Mean nearest-neighbour distance and density of crystals that contain iron

The table lists mean nearest-neighbour distance and density for 11 crystals that contain iron, calculated with SevenNet-l3i5 in SevenNet. The mean atomic mass is not a calculated result. It follows from the formula.

```
crystal        structure  mean nearest-neighbour distance (Å)  mean atomic mass (u)  density (g/cm³)
Ca2FeSbO6         P2_1/m                               2.0710                    35            4.844
Fe2Pd3Pt3           P4mm                               2.7243                   127           14.175
Fe2Ni             I4/mmm                               2.5126                    57            8.154
Al2FeRuO6           C2/m                               1.8955                    31            4.068
FeW            CsCl type                               2.5705                   120           15.221
FeCo5              P-3m1                               2.4453                    58            9.153
MnFeTe2            P-3m1                               2.7554                    91            7.222
Fe2P        antifluorite                               2.2700                    48            6.578
InFe3Co3Ir          Pmmm                               2.5209                    81           10.333
AlFe2Co4Si        P4/nmm                               2.4343                    50            7.351
VFeCoGe            F-43m                               2.4938                    60            8.288
```

MnFeTe2 has the largest mean nearest-neighbour distance in the table (2.7554 Å), Al2FeRuO6 the smallest (1.8955 Å). In most cases, the larger the mean nearest-neighbour distance, the higher the mean atomic mass. One exception: Fe2Ni, with mean nearest-neighbour distance 2.5126 Å, has a mean atomic mass of 57 u, while FeCo5, with mean nearest-neighbour distance 2.4453 Å, has 58 u. So Fe2Ni has the larger mean nearest-neighbour distance but its mean atomic mass is lower.